**Crystals of space group P31m: calculated maximum zone-centre phonon frequency without LO shift, transverse speed of sound and elastic constant C13**

The following table summarizes the maximum zone-centre phonon frequency without LO shift, transverse speed of sound and elastic constant C13 calculated for 12 crystals of space group P31m, where every calculation used PET-OMAD-S in UPET.

```json
[
  {"crystal": "Ca6Bi3Br2Cl", "max. phonon at Γ, no LO shift (cm⁻¹)": 214, "transverse speed of sound (km/s)": 1.3, "C13 (GPa)": 18.9},
  {"crystal": "Mg5ZnTe6", "max. phonon at Γ, no LO shift (cm⁻¹)": 256, "transverse speed of sound (km/s)": 1.7, "C13 (GPa)": 24.6},
  {"crystal": "Zn6Te2SeS3", "max. phonon at Γ, no LO shift (cm⁻¹)": 300, "transverse speed of sound (km/s)": 2.3, "C13 (GPa)": 35.1},
  {"crystal": "AlGa2In3As6", "max. phonon at Γ, no LO shift (cm⁻¹)": 323, "transverse speed of sound (km/s)": 2.4, "C13 (GPa)": 31.2},
  {"crystal": "Mg6Te2SeS3", "max. phonon at Γ, no LO shift (cm⁻¹)": 335, "transverse speed of sound (km/s)": 2.0, "C13 (GPa)": 33.0},
  {"crystal": "AlGa2In3P6", "max. phonon at Γ, no LO shift (cm⁻¹)": 402, "transverse speed of sound (km/s)": 2.9, "C13 (GPa)": 38.1},
  {"crystal": "Be5CdTe6", "max. phonon at Γ, no LO shift (cm⁻¹)": 481, "transverse speed of sound (km/s)": 2.4, "C13 (GPa)": 26.3},
  {"crystal": "In6PN5", "max. phonon at Γ, no LO shift (cm⁻¹)": 560, "transverse speed of sound (km/s)": 2.6, "C13 (GPa)": 75.0},
  {"crystal": "HfTaN", "max. phonon at Γ, no LO shift (cm⁻¹)": 569, "transverse speed of sound (km/s)": 2.8, "C13 (GPa)": 150.0},
  {"crystal": "Sc5AlN6", "max. phonon at Γ, no LO shift (cm⁻¹)": 661, "transverse speed of sound (km/s)": 4.5, "C13 (GPa)": 92.2},
  {"crystal": "Ti5NbC3", "max. phonon at Γ, no LO shift (cm⁻¹)": 667, "transverse speed of sound (km/s)": 3.6, "C13 (GPa)": 55.9},
  {"crystal": "TaWCN", "max. phonon at Γ, no LO shift (cm⁻¹)": 712, "transverse speed of sound (km/s)": 3.8, "C13 (GPa)": 181.0}
]
```

The maximum zone-centre phonon frequency without LO shift ranges from 214 cm⁻¹ for Ca6Bi3Br2Cl to 712 cm⁻¹ for TaWCN. In general, a higher maximum zone-centre phonon frequency without LO shift goes along with a higher transverse speed of sound in this set. For In6PN5 and AlGa2In3P6 the tendency does not hold. With 560 cm⁻¹, the maximum zone-centre phonon frequency without LO shift of In6PN5 is higher than the 402 cm⁻¹ of AlGa2In3P6, yet its transverse speed of sound, 2.6 km/s, is lower than 2.9 km/s. The present calculations say nothing about whether all of these crystals can be made, and some have so far been described only on paper.